Below are the mean nearest-neighbour distance, density of states near the Fermi level and lattice parameter c of 10 crystals with the hcp structure. All values come from rSCAN calculations run in GPAW 26.7.0.

| crystal | mean nearest-neighbour distance (Å) | DOS within 0.2 eV of the Fermi level (states/eV per atom) | c (Å) |
|---|---|---|---|
| Be | 2.21 | 0.1 | 3.5712 |
| Rh | 2.69 | 1.7 | 4.3692 |
| Ti | 2.86 | 0.9 | 4.6202 |
| Zn | 2.64 | 0.2 | 4.6684 |
| Ag | 2.89 | 0.3 | 4.7905 |
| Mg | 3.15 | 0.4 | 5.1105 |
| Ta | 2.88 | 1.2 | 5.1265 |
| Zr | 3.18 | 0.9 | 5.1406 |
| Y | 3.56 | 1.9 | 5.7063 |
| La | 3.73 | 1.9 | 6.0312 |

The largest mean nearest-neighbour distance in the table belongs to La, at 3.73 Å, and the smallest to Be, at 2.21 Å. Crystals with a larger mean nearest-neighbour distance mostly have a larger lattice parameter c as well, though not in every case. The trend does not hold for Rh and Zn. Although Rh has the larger mean nearest-neighbour distance (2.69 Å against 2.64 Å), its lattice parameter c is smaller: 4.3692 Å against 4.6684 Å.